Listed below are 9 films with (100) faces that contain oxygen with their electron affinity, minimum direct gap and ionisation energy, as obtained from PBEsol calculations in GPAW 26.7.0. The crystal structures used here had been relaxed beforehand with r2SCAN.

```
crystal         crystal structure    film  electron affinity (eV)  minimum direct gap (eV)  ionisation energy (eV)
InHO2(100)                 Pmn2_1  10.0 Å                    4.85                     1.70                   6.494
ZrHfTi2O8(100)               Imm2  10.1 Å                    5.35                     1.77                   7.118
Ga2O3(100)                   C2/m   6.0 Å                    5.04                     2.17                   7.197
CdSeO4(100)                Pmn2_1  13.1 Å                    5.71                     2.35                   7.745
SnSiO4(100)               P-42_1m   4.5 Å                    5.13                     2.64                   7.769
PbHBrO(100)                  Pnma  10.9 Å                    3.63                     2.86                   6.303
NaNO2(100)                   Imm2   3.5 Å                    2.85                     2.97                   5.703
LaLuO3(100)                P2_1/m  11.9 Å                    1.97                     3.35                   5.273
SiGeO4(100)                  P2_1   4.3 Å                    3.69                     4.49                   8.089
```

Among the listed crystals, the electron affinity of CdSeO4(100) is largest and that of LaLuO3(100) is smallest, with 5.71 eV and 1.97 eV respectively. The ionisation energy and the electron affinity largely increase together: the larger the electron affinity, the higher the ionisation energy in most cases. One deviation is found for ZrHfTi2O8(100) and SiGeO4(100). The electron affinity is 5.35 eV for ZrHfTi2O8(100) and 3.69 eV for SiGeO4(100), while the ionisation energy is 7.118 eV and 8.089 eV, so the ionisation energy of ZrHfTi2O8(100) is lower despite its larger electron affinity. Although the electron affinity is almost equal for PbHBrO(100) and SiGeO4(100), at 3.63 eV and 3.69 eV, the ionisation energy differs markedly: 6.303 eV for PbHBrO(100) against 8.089 eV for SiGeO4(100).